## The densities of states near the Fermi level of crystals that contain molybdenum from calculation

This table holds calculated densities of states near the Fermi level for 11 crystals that contain molybdenum. The calculations used optB88-vdW and were run in VASP 6.6.1. I took the structures from an earlier relaxation with PBE+D3(BJ). The mean atomic mass in the table is not a result of the calculations. It follows from the formula of each crystal.

```
crystal    structure  mean atomic mass (u)  DOS within 0.2 eV of the Fermi level (states/eV per atom)
TaMoTeS3        P3m1                  83.4                                                      0.440
NbMoSe3S        P3m1                  76.3                                                      0.496
VMoS4          P-6m2                  45.9                                                      0.330
MoSnS4            Cm                  57.1                                                      0.336
ReMoSe4        P-6m2                  99.7                                                      0.560
ReMoSe2S2       P3m1                  84.0                                                      0.489
TaMoS4         P-6m2                  67.5                                                      0.396
VMoSeS3         P3m1                  53.7                                                      0.262
NbMoSe2S2       P3m1                  68.5                                                      0.477
ReMoSe2S2      P-6m2                  84.0                                                      0.391
TaMoSe2S2       P3m1                  83.2                                                      0.440
```

In this set, ReMoSe4 has the highest density of states near the Fermi level and VMoSeS3 the lowest density of states near the Fermi level, with values of 0.560 states/eV per atom and 0.262 states/eV per atom. The density of states near the Fermi level and the mean atomic mass tend to move together in this set: crystals with a higher density of states near the Fermi level usually have a higher mean atomic mass.

NbMoSe2S2 does not follow this: its density of states near the Fermi level is higher than that of ReMoSe2S2 (P-6m2) (0.477 states/eV per atom against 0.391 states/eV per atom), yet its mean atomic mass is lower (68.5 u against 84.0 u). Averaged over the 3 crystals that contain rhenium, the density of states near the Fermi level is 0.480 states/eV per atom. For the rest it is 0.397 states/eV per atom.